Calculations with RPBE in GPAW 26.7.0 give the band gap, electron affinity and ionisation energy of the 13 films that contain indium shown in the table. All structures are those obtained by prior relaxation with PBEsol.

| crystal | crystal structure | film | band gap (eV) | electron affinity (eV) | ionisation energy (eV) |
|---|---|---|---|---|---|
| GaInTe5(100) | I-4 | 11.9 Å | 1.0 | 4.23 | 5.26 |
| ScGaIn2N4(11-20) | – | 7 Å, Ga at the surface | 1.5 | 4.10 | 5.56 |
| InAs(10-10) | wurtzite | 14.9 Å | 0.6 | 4.07 | 4.65 |
| In2SeS(100) | Pmn2_1 | 4.0 Å | 1.3 | 4.02 | 5.36 |
| ScAlIn2N4(11-20) | – | 7 Å, Al at the surface | 1.5 | 3.93 | 5.43 |
| AlIn2P3(010) | Imm2 | 18.2 Å | 1.3 | 3.88 | 5.22 |
| In2SbAs(11-20) | P3m1 | 8.9 Å | 1.0 | 3.77 | 4.81 |
| AlInAsP(010) | Cc | 8.2 Å | 1.4 | 3.75 | 5.16 |
| GaIn2P3(100) | I-4m2 | 4.0 Å | 1.6 | 3.66 | 5.26 |
| In2SbN(11-20) | R3m | 3.9 Å | 1.1 | 3.51 | 4.63 |
| In2SbP(11-20) | P3m1 | 4.4 Å | 1.7 | 3.28 | 4.99 |
| ScInN2(11-20) | – | 7 Å, Sc at the surface | 1.4 | 3.07 | 4.50 |
| InAlN2(110) | P4/mmm | 8.8 Å | 0.6 | 3.04 | 3.61 |

In most cases the ionisation energy is higher where the electron affinity is larger. Although the electron affinity of InAs(10-10) is larger than that of GaIn2P3(100) (4.07 eV against 3.66 eV), its ionisation energy is lower (4.65 eV against 5.26 eV).

Of the crystals listed, ScGaIn2N4(11-20) has the highest ionisation energy (5.56 eV) and InAlN2(110) the lowest ionisation energy (3.61 eV). The 3 crystals that contain gallium have a mean ionisation energy of 5.36 eV, the others one of 4.84 eV.